## Crystals that contain magnesium: computed band gap, bulk modulus and shear modulus

The table lists 9 crystals that contain magnesium. For each, it gives the band gap, bulk modulus and shear modulus. The values were calculated with PBEsol in the unnamed code. With PBEsol, calculated band gaps usually come out below measured values.

| crystal | band gap (eV) | bulk modulus (GPa) | shear modulus (GPa) |
|---|---|---|---|
| CaMgSe2 (C2/m) | 2.067 | 44.36 | 12.47 |
| MgCd3Se2S2 (Cmm2) | 1.177 | 55.15 | 16.24 |
| MgZnSeS (P3m1) | 1.918 | 60.48 | 20.84 |
| Ca2Mg4TeS5 (C2/m) | 1.583 | 65.21 | 41.74 |
| MgAu2P (Cmcm) | 0.000 | 77.31 | 23.31 |
| CaMgO2 (Pmn2_1) | 2.994 | 101.82 | 38.35 |
| MgZn4O5 (I-4) | 1.117 | 139.22 | 40.47 |
| MgZnAl2Ga2O8 (Imm2) | 3.508 | 187.74 | 89.29 |
| MgTiCo6C2 (P4/mmm) | 0.000 | 240.35 | 113.47 |

A higher shear modulus generally went with a higher bulk modulus. This was a tendency, not a strict rule. An exception appeared with Ca2Mg4TeS5. Its shear modulus of 41.74 GPa exceeded the 38.35 GPa of CaMgO2. Its bulk modulus of 65.21 GPa was nonetheless lower than that of CaMgO2, which was 101.82 GPa.